Elastic constant C12, shear modulus and elastic constant C44 across crystals that contain titanium

LAMMPS calculations with MEAM gave the elastic constant C12, shear modulus and elastic constant C44 of the 6 crystals that contain titanium set out in the table. Unlike the other columns, the mean atomic mass is not a computed quantity but follows from the formula.

```json
[
  {"crystal": "Ti5Co11 (P4mm)", "C12 (GPa)": 144, "shear modulus (GPa)": 68, "C44 (GPa)": 103, "mean atomic mass (u)": 55},
  {"crystal": "TiAl2Ni3 (P-3m1)", "C12 (GPa)": 125, "shear modulus (GPa)": 52, "C44 (GPa)": 47, "mean atomic mass (u)": 46},
  {"crystal": "Ti7V (P-6m2)", "C12 (GPa)": 93, "shear modulus (GPa)": 42, "C44 (GPa)": 42, "mean atomic mass (u)": 48},
  {"crystal": "TiNi (CsCl type)", "C12 (GPa)": 120, "shear modulus (GPa)": 57, "C44 (GPa)": 81, "mean atomic mass (u)": 53},
  {"crystal": "TiNi3 (Cu3Au type)", "C12 (GPa)": 134, "shear modulus (GPa)": 75, "C44 (GPa)": 99, "mean atomic mass (u)": 56},
  {"crystal": "TiN (rock salt)", "C12 (GPa)": 141, "shear modulus (GPa)": 192, "C44 (GPa)": 167, "mean atomic mass (u)": 31}
]
```

Elastic constant C12 runs from 93 GPa for Ti7V up to 144 GPa for Ti5Co11. By and large, the elastic constant C44 rises with the elastic constant C12. Crystals whose elastic constant C12 is higher tend to have an elastic constant C44 that is higher. Compare Ti5Co11 and TiN. Although Ti5Co11 has the higher elastic constant C12 (144 GPa, with 141 GPa for TiN), its elastic constant C44 is lower, at 103 GPa against 167 GPa.